Using VASP with PBE, we calculated the densities of 10 crystals that contain tellurium. The table summarises these values. The mean atomic mass is not a calculated result. It follows directly from the chemical formula.

```
crystal   structure  mean atomic mass (u)  density (g/cm³)
Bi2Te3        Pm-3m                160.15              6.6
TiTl2Te3      P-3m1                139.90              7.3
MoTe5        P4/mmm                122.33              6.2
GeSb2Te4       P6mm                118.08              5.8
Nb2MoTe6      P-3m1                116.37              6.9
In2Te2O      P4/nmm                100.17              6.5
ScTe2      fluorite                100.05              5.5
MgCdTe2       P-4m2                 97.98              4.6
Zn3BeTe4      P-4m2                 89.44              5.4
SnTeS4         Cmmm                 62.43              4.1
```

The highest density in the table belongs to TiTl2Te3 (7.3 g/cm³). The lowest density belongs to SnTeS4 (4.1 g/cm³). Crystals with a higher mean atomic mass mostly have a higher density as well, although this is a tendency rather than a strict rule. Compare MoTe5 with Nb2MoTe6. Although the mean atomic mass of MoTe5 (122.33 u) is higher than that of Nb2MoTe6 (116.37 u), the density of MoTe5 (6.2 g/cm³) is lower than that of Nb2MoTe6 (6.9 g/cm³). The lower density of MoTe5 comes entirely from the space its atoms occupy. Its volume per atom is 32.8 Å³, whereas for Nb2MoTe6 it is 28.1 Å³, and this difference is large enough to offset the heavier atoms of MoTe5.